Minimum direct gap, electron affinity and ionisation energy of films that contain silicon

The table collects LAK results from VASP 6.6.1 for the minimum direct gap, electron affinity and ionisation energy of 9 films that contain silicon. The structures come from a prior relaxation with PBE.

| crystal | crystal structure | film | minimum direct gap (eV) | electron affinity (eV) | ionisation energy (eV) |
|---|---|---|---|---|---|
| Y2Si3N4O3(100) | P-42_1m | 7.6 Å | 1.9 | 2.70 | 4.5 |
| HfSiTe4(110) | Cmc2_1 | 7.6 Å | 0.6 | 4.22 | 4.8 |
| MgSiN2(11-20) | P3m1 | 9.3 Å | 2.2 | 2.77 | 4.9 |
| Si3N4(0001) | P6_3/m | 5.9 Å | 2.8 | 3.59 | 6.4 |
| Y2Si2O7(110) | – | 11 Å, O at the surface | 4.6 | 2.06 | 6.7 |
| Y2Si2SeO6(110) | – | 11 Å, Se at the surface | 4.6 | 2.45 | 6.8 |
| SiGeO4(010) | Cmmm | 9.3 Å | 2.6 | 5.41 | 7.9 |
| MgSiO3(100) | C2/m | 6.3 Å | 5.6 | 2.67 | 8.1 |
| SiO2(001) | P4_12_12 | 8.9 Å | 4.0 | 4.48 | 8.5 |

In most cases, the crystal with the larger minimum direct gap also has the higher ionisation energy. The tendency does not hold for Y2Si2O7(110) and SiGeO4(010). With a minimum direct gap of 4.6 eV, Y2Si2O7(110) exceeds SiGeO4(010) (2.6 eV) in this respect, but its ionisation energy of 6.7 eV is lower than that of SiGeO4(010), which is 7.9 eV. With 5.6 eV, MgSiO3(100) tops the table in minimum direct gap, and HfSiTe4(110) comes last with 0.6 eV.